Calculated elastic constant C11, lattice parameter a and longitudinal speed of sound of crystals of the Cu3Au type

Using UPET at the PET-OMat-S level, we have calculated the elastic constant C11, lattice parameter a and longitudinal speed of sound of 11 crystals of the Cu3Au type. The results are collected in the table below.

| crystal | C11 (GPa) | a (Å) | longitudinal speed of sound (km/s) |
|---|---|---|---|
| MnNi3 | 247 | 3.56 | 5.917 |
| Ti3Ag | 127 | 4.09 | 4.664 |
| Pt3Pb | 216 | 4.13 | 3.482 |
| MgAu3 | 129 | 4.14 | 3.089 |
| Cu3Pt | 220 | 3.72 | 4.543 |
| ScGa3 | 126 | 4.12 | 4.446 |
| TiCo3 | 226 | 3.57 | 5.882 |
| InAg3 | 78 | 4.24 | 3.107 |
| MnPd3 | 169 | 3.92 | 4.446 |
| PtRu3 | 461 | 3.84 | 5.994 |
| MnPt3 | 255 | 3.92 | 4.044 |

Values of the longitudinal speed of sound range from 3.089 km/s for MgAu3 to 5.994 km/s for PtRu3. A larger lattice parameter a is, for the most part, accompanied by a lower longitudinal speed of sound.

One exception is PtRu3 relative to TiCo3. The lattice parameter a is 3.84 Å for PtRu3 and 3.57 Å for TiCo3, but the longitudinal speed of sound of PtRu3, 5.994 km/s, is higher than the 5.882 km/s of TiCo3. A monotonic decrease in the longitudinal speed of sound is found for MnNi3 5.917 km/s, MnPd3 4.446 km/s, MnPt3 4.044 km/s, whose members differ by one element from the same group. MgAu3 and ScGa3 have nearly the same lattice parameter a (4.14 Å and 4.12 Å) but clearly different values of the longitudinal speed of sound (3.089 km/s and 4.446 km/s).